## Computed minimum direct gap, ionisation energy and electron affinity of films that contain scandium

The table summarizes the minimum direct gap, ionisation energy and electron affinity computed for 11 films that contain scandium, using the LAK method as implemented in VASP 6.6.1. The geometries used here were obtained from an earlier relaxation with PBE.

| crystal | crystal structure | film | minimum direct gap (eV) | ionisation energy (eV) | electron affinity (eV) |
|---|---|---|---|---|---|
| YScInN3(110) | – | 10 Å, Y at the surface | 1.18 | 3.93 | 2.753 |
| ScAl2InN4(11-20) | R-3m | 6.2 Å | 0.43 | 4.69 | 4.315 |
| LuScO3(001) | C2/m | 5.9 Å | 4.04 | 6.38 | 2.347 |
| Sc2AlN3(001) | Immm | 9.2 Å | 1.22 | 3.62 | 2.399 |
| LuSc2N3(010) | Immm | 4.6 Å | 1.10 | 3.39 | 2.295 |
| Y2Sc3N5(001) | – | 11 Å, Y at the surface | 0.62 | 2.50 | 1.888 |
| Sc3Al2N5(001) | – | 11 Å, Al at the surface | 0.92 | 5.53 | 4.671 |
| Sc3In2N5(001) | – | 11 Å, In at the surface | 0.99 | 4.01 | 3.151 |
| Lu2YSc3In3N9(010) | – | 7 Å, Lu at the surface | 1.88 | 4.27 | 2.583 |
| LaYSc2In2N6(110) | – | 10 Å, La at the surface | 0.87 | 3.03 | 2.209 |
| ScN(001) | – | 11 Å, Sc at the surface | 0.59 | 3.82 | 3.238 |

With 4.671 eV, the electron affinity of Sc3Al2N5(001) is the largest in the set. The smallest electron affinity, 1.888 eV, is calculated for Y2Sc3N5(001). A larger electron affinity is generally accompanied by a higher ionisation energy, although the trend is not strict. One counterexample is found in ScN(001), whose electron affinity is larger than that of LuScO3(001) (3.238 eV against 2.347 eV) while its ionisation energy is lower (3.82 eV against 6.38 eV). The 3 crystals that contain aluminium show a mean electron affinity of 3.795 eV, compared with 2.558 eV for the remaining ones.